**Exercise on crystals that contain oxygen: mean nearest-neighbour distance and density**

Using UPET at the PET-MAD-S 1.6+D3(BJ) level, we computed the mean nearest-neighbour distance and density of 8 crystals that contain oxygen. The table collects these results. No calculation is behind the mean atomic mass. The formula of each crystal determines it.

| crystal | structure | mean nearest-neighbour distance (Å) | density (g/cm³) | mean atomic mass (u) |
|---|---|---|---|---|
| Hg2IO | C2/c | 2.3748 | 8.9 | 136 |
| HfSO | P2_13 | 2.2380 | 8.3 | 76 |
| BiBrO | P4/nmm | 2.6068 | 8.1 | 102 |
| CaHfTiPbO6 | I-4 | 2.0831 | 7.6 | 57 |
| Ga2O3 | C2/m | 1.8576 | 6.0 | 37 |
| MgSn3O4 | Amm2 | 2.0888 | 5.3 | 56 |
| SrTiO3 | Amm2 | 2.0844 | 5.2 | 37 |
| Sr2SeSO2 | Cc | 2.0075 | 4.2 | 53 |

No crystal in the table exceeds BiBrO in mean nearest-neighbour distance (2.6068 Å), and none falls below Ga2O3 (1.8576 Å). Compare the mean nearest-neighbour distance with the mean atomic mass: where one is larger, the other is usually higher too. A counterexample is found in SrTiO3 and Sr2SeSO2: 2.0844 Å against 2.0075 Å in mean nearest-neighbour distance, so SrTiO3 has the larger mean nearest-neighbour distance, but 37 u against 53 u in mean atomic mass, so its mean atomic mass is lower.